For 13 crystals of space group P312 we calculated the lattice parameter a and density with MACE-MPA-0 in MACE, and the results are gathered in the table below. The mean atomic mass is not a result of the calculations but follows directly from the chemical formula.

| crystal | mean atomic mass (u) | a (Å) | density (g/cm³) |
|---|---|---|---|
| Co3Ni3N2 | 47.6 | 4.54 | 8.3 |
| Al7Ni3WMo | 53.7 | 4.82 | 6.4 |
| Al7Rh3WMo | 64.8 | 4.93 | 7.3 |
| Al7Pt3WMo | 87.8 | 4.97 | 9.7 |
| CaNbAsO6 | 33.8 | 5.14 | 4.3 |
| CaTiMoO6 | 31.1 | 5.19 | 3.9 |
| SrNbAsO6 | 39.0 | 5.19 | 4.6 |
| CaHfMoO6 | 45.6 | 5.34 | 5.5 |
| ScGaCu2O4 | 38.2 | 5.45 | 5.1 |
| Hf3O | 137.9 | 5.58 | 13.3 |
| InAg5AsO6 | 63.5 | 5.66 | 7.6 |
| Hf4CS2N | 100.5 | 5.86 | 11.3 |
| Li2FeP2S6 | 29.5 | 6.02 | 2.6 |

The lattice parameter a ranges from 4.54 Å for Co3Ni3N2 up to 6.02 Å for Li2FeP2S6. We could not find any clear connection between the lattice parameter a and the density in these crystals. Averaged over the 3 crystals that contain aluminium, the lattice parameter a is 4.91 Å, compared with 5.40 Å for the rest.